**Gallium vacancies: maximum atomic spin moment and maximum shift of a host atom**

Below are maximum atomic spin moment and maximum shift of a host atom of 8 gallium vacancies. All values were calculated with PBEsol using the unnamed code.

```json
[
  {"crystal": "Lu3GaO6", "crystal structure": "R-3", "defect": "Ga vacancy (site 2 of 2), cell of 39 atoms", "max. spin moment of an atom (μB)": 0.232, "max. shift of a host atom (Å)": 0.18},
  {"crystal": "GaInCu2O4", "crystal structure": "C2/m", "defect": "Ga vacancy, cell of 31 atoms", "max. spin moment of an atom (μB)": 0.243, "max. shift of a host atom (Å)": 0.38},
  {"crystal": "AlGa5P3N3", "crystal structure": "P3m1", "defect": "Ga vacancy (site 5 of 5), cell of 47 atoms", "max. spin moment of an atom (μB)": 0.285, "max. shift of a host atom (Å)": 0.37},
  {"crystal": "GaCuO2", "crystal structure": "Pna2_1", "defect": "Ga vacancy, cell of 31 atoms", "max. spin moment of an atom (μB)": 0.341, "max. shift of a host atom (Å)": 1.18},
  {"crystal": "Ga2CdO4", "crystal structure": "spinel", "defect": "Ga vacancy, cell of 27 atoms", "max. spin moment of an atom (μB)": 0.373, "max. shift of a host atom (Å)": 0.28},
  {"crystal": "CaGa2O4", "crystal structure": "spinel", "defect": "Ga vacancy, cell of 27 atoms", "max. spin moment of an atom (μB)": 0.404, "max. shift of a host atom (Å)": 0.33},
  {"crystal": "GaAlN2", "crystal structure": "Cm", "defect": "Ga vacancy (site 1 of 3), cell of 35 atoms", "max. spin moment of an atom (μB)": 0.436, "max. shift of a host atom (Å)": 0.19},
  {"crystal": "Al2Ga2GeO8", "crystal structure": "C2/m", "defect": "Ga vacancy, cell of 25 atoms", "max. spin moment of an atom (μB)": 0.558, "max. shift of a host atom (Å)": 0.19}
]
```

The maximum atomic spin moment is largest for the Ga vacancy in Al2Ga2GeO8 at 0.558 μB and smallest for the Ga vacancy in Lu3GaO6 at 0.232 μB. The maximum shift of a host atom and the maximum atomic spin moment do not follow each other in any clear way here. Mean maximum atomic spin moment: 0.426 μB for the 3 entries that contain aluminium, 0.319 μB for the rest.